For 16 crystals that contain zinc we now have effective hole mass and formation energy, calculated at the PBEsol level in VASP. They are all in the table.

| crystal | hole mass (mₑ) | formation energy (eV/atom) |
|---|---|---|
| Zn2CdHgTe4 (Cm) | 0.1 | -0.32 |
| TiZnI6 (R-3) | 0.3 | -0.79 |
| Ti3ZnCdO8 (R3m) | 1.9 | -2.49 |
| MgZn2CdSe4 (Amm2) | 0.3 | -0.72 |
| Zn3Hg2SeS4 (Imm2) | 0.2 | -0.52 |
| Zn3CdHgTe5 (Cm) | 0.1 | -0.34 |
| Zn7CdO8 (Amm2) | 0.2 | -1.41 |
| Mg2Zn3S5 (R3m) | 0.5 | -1.04 |
| ZnPbBi2O6 (R3) | 2.6 | -1.20 |
| MgZnO2 (R3m) | 0.8 | -2.09 |
| Zn3PbS4 (P3m1) | 0.6 | -0.64 |
| TiZnO3 (Imma) | 1.2 | -2.41 |
| Zn5TeSe2S2 (R3m) | 0.3 | -0.63 |
| ZnPbS2 (Pmmn) | 0.3 | -0.49 |
| Zn8Te4SeS3 (I-4m2) | 0.2 | -0.53 |
| MgZn2Se3 (Imm2) | 0.3 | -0.84 |

Zn2CdHgTe4 comes out with the highest formation energy, -0.32 eV/atom. The lowest formation energy belongs to Ti3ZnCdO8, at -2.49 eV/atom. On the whole, crystals with a larger effective hole mass have a lower formation energy, though not every pair follows this. Compare Zn3PbS4 with Zn7CdO8: effective hole mass is 0.6 mₑ and 0.2 mₑ, formation energy is -0.64 eV/atom and -1.41 eV/atom. So Zn3PbS4 has the larger effective hole mass but the higher formation energy. The 5 crystals that contain oxygen have a mean formation energy of -1.92 eV/atom. For the others the mean is -0.62 eV/atom.